## The minimum direct gaps of crystals of space group P4_32_12 from calculation

This table holds calculated minimum direct gaps for 7 crystals of space group P4_32_12. The calculations used HSE06@PBE and were run in GPAW. I took the structures from an earlier relaxation with PBEsol. The mean atomic mass is fixed by the formula of each crystal, so it is not an output of the calculations.

```
crystal  mean atomic mass (u)  minimum direct gap (eV)
CO2                      14.7                      9.2
SiO2                     20.0                      7.4
TeO2                     53.2                      4.2
CdP2                     58.1                      2.3
ZnP2                     42.4                      2.3
HgP2                     87.5                      2.0
Ge                       72.6                      0.9
```

At the top of the minimum direct gap range is CO2 with 9.2 eV, and at the bottom is Ge with 0.9 eV. Crystals with a larger minimum direct gap mostly have a lower mean atomic mass.

TeO2 does not follow this: its minimum direct gap is larger than that of ZnP2 (4.2 eV against 2.3 eV), yet its mean atomic mass is higher (53.2 u against 42.4 u). The 3 crystals that contain oxygen have a mean minimum direct gap of 6.9 eV, the others a mean of 1.9 eV.